# Crystals of four elements: calculated maximum atomic spin moments

The maximum atomic spin moments of 15 crystals of four elements were obtained from WC calculations performed with SIESTA 5.4.2 and are collected in the table. All structures had been relaxed previously, using PBE. Unlike the other quantities, the mean atomic mass follows from the composition alone and was not obtained from the calculations.

```
crystal,structure,mean atomic mass (u),max. spin moment of an atom (μB)
LuScTi2O6,P-3m1,41,0.271
Hf2CoNi3Si4,C222,70,0.469
KLaV2O6,P4/mmm,38,0.799
Al4Co2WMo,Pmm2,63,0.856
TiVP4O14,P1,22,0.980
MgCoPCl,I-4m2,37,1.767
Mn6AlGaC2,P4/mmm,45,1.866
KLaCr2O6,P4/mmm,38,1.901
CaMn4Cu3O12,Im-3,32,2.482
ZrNbCrN3,I4mm,46,2.656
MnFeCoS4,Imma,43,2.708
YCr2BiO6,R3,50,2.819
CrAl3Cd2S8,R-3m,44,2.856
MnFe2CoNi2,P2/m,57,3.248
MnAlNiPd,P4mm,62,3.883
```

Among the crystals listed, the maximum atomic spin moment is largest for MnAlNiPd, at 3.883 μB, and smallest for LuScTi2O6, at 0.271 μB. From the values obtained, no clear connection between the mean atomic mass and the maximum atomic spin moment is found. For the 5 entries that contain manganese, the maximum atomic spin moment averages 2.837 μB. The remaining entries average 1.537 μB.